The formation energy and mean nearest-neighbour distance of crystals that contain oxygen

I ran SevenNet-0 calculations in SevenNet for 7 crystals that contain oxygen, and the table below gives the formation energy and mean nearest-neighbour distance that came out of them.

<table>
<tr><th>crystal</th><th>structure</th><th>formation energy (eV/atom)</th><th>mean nearest-neighbour distance (Å)</th></tr>
<tr><td>KLaHf2O6</td><td>Imm2</td><td>-3.318</td><td>2.17</td></tr>
<tr><td>Mg2HfTiO6</td><td>Fm-3m</td><td>-2.576</td><td>2.11</td></tr>
<tr><td>Mg6ZnO7</td><td>R-3m</td><td>-2.531</td><td>2.13</td></tr>
<tr><td>ZrTi2PbO6</td><td>P4/mmm</td><td>-2.448</td><td>2.09</td></tr>
<tr><td>Mg5CdO6</td><td>Cm</td><td>-2.368</td><td>2.05</td></tr>
<tr><td>Si2GePbO8</td><td>C2/m</td><td>-1.803</td><td>1.85</td></tr>
<tr><td>Nb4CO3</td><td>Pmmm</td><td>-1.171</td><td>2.19</td></tr>
</table>

The formation energy ranges from -3.318 eV/atom for KLaHf2O6 up to -1.171 eV/atom for Nb4CO3. Between the mean nearest-neighbour distance and the formation energy I can see no clear relation in this table.

Whether all of these crystals can be made is not something these calculations can tell, and some of them exist only on paper so far.